Comparing crystals that contain lanthanum by elastic constant C13, elastic constant C33, mean nearest-neighbour distance and elastic constant C12

The table below lists the elastic constant C13, elastic constant C33, mean nearest-neighbour distance and elastic constant C12 of 16 crystals that contain lanthanum, all calculated with MACE-MPA-0 in MACE.

| crystal | C13 (GPa) | C33 (GPa) | mean nearest-neighbour distance (Å) | C12 (GPa) |
|---|---|---|---|---|
| La2ScGaO6 (R-3) | 94.2 | 256.6 | 2.0941 | 197.25 |
| La2MgSiO6 (R-3) | 96.7 | 328.1 | 1.9717 | 124.30 |
| La2MnCdO6 (R-3) | 77.9 | 201.8 | 2.0585 | 116.23 |
| KLaCr2O6 (P4/mmm) | 101.0 | 226.6 | 2.0961 | 93.09 |
| CaLa2MnO6 (R-3) | 77.1 | 214.7 | 2.0623 | 89.51 |
| NaLaZr2O6 (P4/mmm) | 105.8 | 322.5 | 2.2393 | 82.25 |
| KLaGeO4 (P4/nmm) | 65.4 | 137.3 | 2.1262 | 72.08 |
| LaCdPO (R-3m) | 64.9 | 159.3 | 2.4752 | 70.90 |
| LaMgPO (R-3m) | 58.9 | 198.1 | 2.4579 | 64.23 |
| La2SeO2 (P-3m1) | 64.1 | 161.8 | 2.5448 | 63.04 |
| NaLaPb2O6 (P4/mmm) | 75.6 | 218.3 | 2.2917 | 61.29 |
| La2MoSbTe2 (P-4m2) | 31.6 | 67.9 | 3.1093 | 47.49 |
| NaLaSO (P4/nmm) | 36.8 | 100.1 | 2.5584 | 31.61 |
| La4MnFe3Si4 (P-4m2) | 31.4 | 47.6 | 2.5742 | 31.57 |
| La2CuP2Se (P-6m2) | 36.6 | 113.3 | 2.5710 | 29.01 |
| Cs2LaTa2O8 (P4/mmm) | 29.0 | 69.9 | 2.3128 | 2.68 |

Among these crystals, La2MoSbTe2 has the largest mean nearest-neighbour distance (3.1093 Å). The smallest value, 1.9717 Å, is found for La2MgSiO6. As a general pattern, the mean nearest-neighbour distance tends to be smaller where the elastic constant C12 is higher. Some crystals may not follow it. Not every pair follows it. Compare La2MoSbTe2 and Cs2LaTa2O8: the elastic constant C12 of La2MoSbTe2 is 47.49 GPa, that of Cs2LaTa2O8 is 2.68 GPa, but for the mean nearest-neighbour distance we find 3.1093 Å for La2MoSbTe2 and 2.3128 Å for Cs2LaTa2O8, so the mean nearest-neighbour distance of La2MoSbTe2 is larger.